The table lists the band gap and electronic permittivity of 12 crystals that contain magnesium. All values were calculated with PBEsol in Quantum ESPRESSO 7.5.

```
crystal        structure  band gap (eV)  electronic relative permittivity
SrMgF4            P4/nmm            5.9                               2.3
MgZnF4            I4_1md            4.6                               2.3
Mg2ZnO3             Immm            2.8                               3.8
Mg2SnO4           spinel            2.0                               3.9
Mg4SO3             Pm-3m            3.7                               4.0
MgZn2S3             P3m1            2.3                               5.4
Mg3ZnCd2Se3S3       P31m            1.5                               5.6
MgZn5Se6            P3m1            1.3                               7.0
MgZn5Te6            Pmm2            1.4                               8.5
CaMg2AsP            P3m1            1.2                               8.7
SrMg2As2           P-3m1            1.2                               8.9
MgTe           NiAs type            0.8                               9.2
```

In most pairs of crystals, the one with the higher electronic permittivity has the smaller band gap. An exception appears with Mg4SO3 and Mg2ZnO3. With 4.0, Mg4SO3 has the higher electronic permittivity, while Mg2ZnO3 has 3.8. The band gap of Mg4SO3, 3.7 eV, is larger than the 2.8 eV of Mg2ZnO3.